## Table of band gaps for crystals of space group P-4m2 that contain phosphorus

For 10 crystals of space group P-4m2 that contain phosphorus, the table gives the band gaps as calculated with LDA in GPAW. Relaxation of the structures was done earlier with PBEsol, not with the method used here. Mean atomic masses come from the formulas, not from the calculations.

| crystal | band gap (eV) | mean atomic mass (u) |
|---|---|---|
| In2AsP | 0.00 | 83.88 |
| Ga2AsP | 0.98 | 61.34 |
| Cr3Fe3Ni2P2 | 0.00 | 50.29 |
| AlPN2 | 0.00 | 21.49 |
| Al2AsP | 1.16 | 39.96 |
| InBP2 | 0.00 | 46.89 |
| Al2Ga3InP6 | 1.28 | 46.98 |
| Al2SbP | 0.54 | 51.67 |
| GaIn3P4 | 0.62 | 67.26 |
| B2PN | 0.38 | 16.65 |

No clear trend connects mean atomic mass with band gap in this table. Averaged over the 3 crystals that contain gallium, the band gap is 0.96 eV. For the others it is 0.30 eV.